Calculated values (PBEsol, VASP) of the density of states near the Fermi level and mean nearest-neighbour distance for 8 crystals of space group Imm2 follow. The formula alone determines the mean atomic mass given in the table.

```
crystal,DOS within 0.2 eV of the Fermi level (states/eV per atom),mean atomic mass (u),mean nearest-neighbour distance (Å)
InAgSn,0.394,113.8,3.0254
GeSn,0.095,95.7,2.6086
AlGaSbP3,0.390,51.9,2.4202
ZrHf4CN4,0.281,87.3,2.2450
Ta2CN,0.512,97.0,2.2169
TiTaSiC3,0.268,48.8,2.0750
Zn4SnO5,0.033,46.0,2.0076
TaSi4C5,0.190,35.3,1.9022
```

On the whole, sorting by mean nearest-neighbour distance also sorts by mean atomic mass, with some departures. The tendency fails for AlGaSbP3 and Ta2CN. Although AlGaSbP3 has the larger mean nearest-neighbour distance (2.4202 Å against 2.2169 Å), its mean atomic mass is lower (51.9 u against 97.0 u). Of all entries, InAgSn has the largest mean nearest-neighbour distance, at 3.0254 Å, and TaSi4C5 the smallest, at 1.9022 Å.